### Band gaps in a set of crystals of space group C2/m that contain sulfur

For 11 crystals of space group C2/m that contain sulfur, the band gaps given below were calculated with LDA using GPAW 26.7.0. The geometries come from an earlier relaxation with r2SCAN. The mean atomic mass is not a result of the calculations. It follows from the formula. LDA usually underestimates band gaps compared with measurement.

| crystal | mean atomic mass (u) | band gap (eV) |
|---|---|---|
| Mg3ZnS4 | 33.32 | 1.499 |
| Li2ScBiS4 | 49.51 | 1.472 |
| Pb4TeSe2S | 143.30 | 0.363 |
| Li2ScSbS4 | 38.60 | 1.062 |
| Li2ScAsS4 | 32.75 | 1.482 |
| TiSn3Te4S4 | 86.89 | 0.000 |
| NaSbS2 | 52.22 | 0.354 |
| GaInS3 | 56.14 | 0.381 |
| Pt2WSnS8 | 79.10 | 0.000 |
| Pb2SeS | 131.36 | 0.250 |
| TiPt2SnS8 | 67.77 | 0.225 |

- Comparing any two crystals, the one with the larger band gap usually has the lower mean atomic mass.
- The tendency does not hold for Pb4TeSe2S and Pt2WSnS8. Although Pb4TeSe2S has the larger band gap, 0.363 eV compared with 0.000 eV, its mean atomic mass of 143.30 u is higher than the 79.10 u of Pt2WSnS8.
- Replacing one element by the next one down its group does not shift the band gap the same way each time: Li2ScAsS4 1.482 eV, Li2ScSbS4 1.062 eV, Li2ScBiS4 1.472 eV.
- Of the crystals listed, 3 contain scandium. Their mean band gap is 1.339 eV, compared with 0.384 eV for the others.